**Calculated band gap and effective hole mass for crystals that contain oxygen**

The band gap and effective hole mass given below were computed for 6 crystals that contain oxygen at the PBE level, with FLEUR used for all runs. Geometries were taken from a previous relaxation with r2SCAN.

| crystal | structure | band gap (eV) | hole mass (mₑ) |
|---|---|---|---|
| PbTiO3 | cubic perovskite | 1.63 | 0.44 |
| TiSnPb2O6 | P4/mmm | 1.86 | 0.48 |
| LaLuO3 | R-3c | 3.89 | 0.92 |
| ZrTiPb2O6 | P4/mmm | 1.69 | 0.45 |
| HfTiPb2O6 | P4/mmm | 1.69 | 0.45 |
| Y3BiSe2O4 | Amm2 | 1.74 | 0.62 |

On the whole, effective hole mass increases along with band gap: where the band gap is larger, the effective hole mass is usually larger too. Exceptions exist, such as TiSnPb2O6 compared with Y3BiSe2O4. The band gap of TiSnPb2O6 (1.86 eV) is larger than that of Y3BiSe2O4 (1.74 eV), but its effective hole mass (0.48 mₑ) is smaller than 0.62 mₑ. The smallest band gap is obtained for PbTiO3 (1.63 eV) and the largest band gap for LaLuO3 (3.89 eV).